A table of crystals that contain manganese with their band gap on the k-point mesh, net spin moment per atom and formation energy

For 10 crystals that contain manganese, the band gap on the k-point mesh, net spin moment per atom and formation energy were calculated with PBE+U, using VASP, and are collected in the table that follows. A gap below 0.1 eV counts as zero.

| crystal | structure | gap on the k-point mesh (eV) | net moment per atom (μB) | formation energy (eV/atom) |
|---|---|---|---|---|
| K2Mn3PdO6 | R-3m | 0.00 | 0.75 | -1.551 |
| TiMnTlO4 | Pnma | 1.38 | 0.00 | -2.386 |
| La2MnSbO7 | Imma | 0.16 | 0.36 | -2.917 |
| LiMnAg2O3 | P4_2/mnm | 0.29 | 0.00 | -1.190 |
| Ca4VMn2O10 | I4/mmm | 0.00 | 0.41 | -2.728 |
| MnCd2FeF10 | P2_1/c | 2.20 | 0.00 | -2.621 |
| K2SrMn2F8 | R-3m | 3.55 | 0.00 | -3.164 |
| Mn2CoReO6 | P-1 | 0.00 | 0.20 | -1.846 |
| Ti2MnAgF11 | C2/m | 1.58 | 0.33 | -3.238 |
| Mn4CrB3O10 | Cm | 1.85 | 0.17 | -2.405 |

The net spin moment per atom and the band gap on the k-point mesh tend to move in opposite directions: where the net spin moment per atom is larger, the band gap on the k-point mesh is mostly smaller. The tendency does not hold in every case. Compare Mn4CrB3O10 and LiMnAg2O3: the former has the larger net spin moment per atom (0.17 μB against 0.00 μB), but its band gap on the k-point mesh is larger (1.85 eV against 0.29 eV).